Using VASP at the r2SCAN level, I obtained the density of states near the Fermi level and mean nearest-neighbour distance for 14 crystals of four elements, as tabulated below.

| crystal | structure | DOS within 0.2 eV of the Fermi level (states/eV per atom) | mean nearest-neighbour distance (Å) |
|---|---|---|---|
| Zr6FeTeS | P-6 | 0.76 | 2.6992 |
| TaAlCoIr | P4mm | 0.57 | 2.5495 |
| HfTi2TaSi4 | Pmmm | 0.53 | 2.6155 |
| Hf2NbMoN4 | I-4m2 | 0.52 | 2.1989 |
| ScAl2GaSb4 | P4/mmm | 0.46 | 2.8702 |
| ZrHfCo4Si4 | C2/m | 0.44 | 2.3474 |
| TaVCN | R-3m | 0.38 | 2.1151 |
| Hf2NbVC4 | Pmmm | 0.37 | 2.2267 |
| TlPd6BBi | P-6 | 0.34 | 2.5210 |
| Zr2Ge3Sn2C | R3m | 0.33 | 2.4722 |
| CoNiRuSi6 | P3m1 | 0.31 | 2.3135 |
| NbFePb2O6 | P4/mmm | 0.12 | 2.1205 |
| Ga3AsPN | P3m1 | 0.06 | 2.1862 |
| GaB2AsN2 | P3m1 | 0.02 | 1.7828 |

- The mean nearest-neighbour distance ranges from 1.7828 Å for GaB2AsN2 to 2.8702 Å for ScAl2GaSb4.
- In general, the mean nearest-neighbour distance is larger where the density of states near the Fermi level is higher, although the trend is not strict.
- An exception is found for Hf2NbMoN4 and TlPd6BBi: the density of states near the Fermi level of Hf2NbMoN4 is higher (0.52 states/eV per atom against 0.34 states/eV per atom), yet its mean nearest-neighbour distance is smaller (2.1989 Å against 2.5210 Å).
- Likewise, the density of states near the Fermi level of TaVCN (0.38 states/eV per atom) is higher than that of CoNiRuSi6 (0.31 states/eV per atom), while the mean nearest-neighbour distance of TaVCN (2.1151 Å) is smaller than that of CoNiRuSi6 (2.3135 Å).

Some of these crystals exist only on paper, and calculations like mine do not show whether all of them can be made.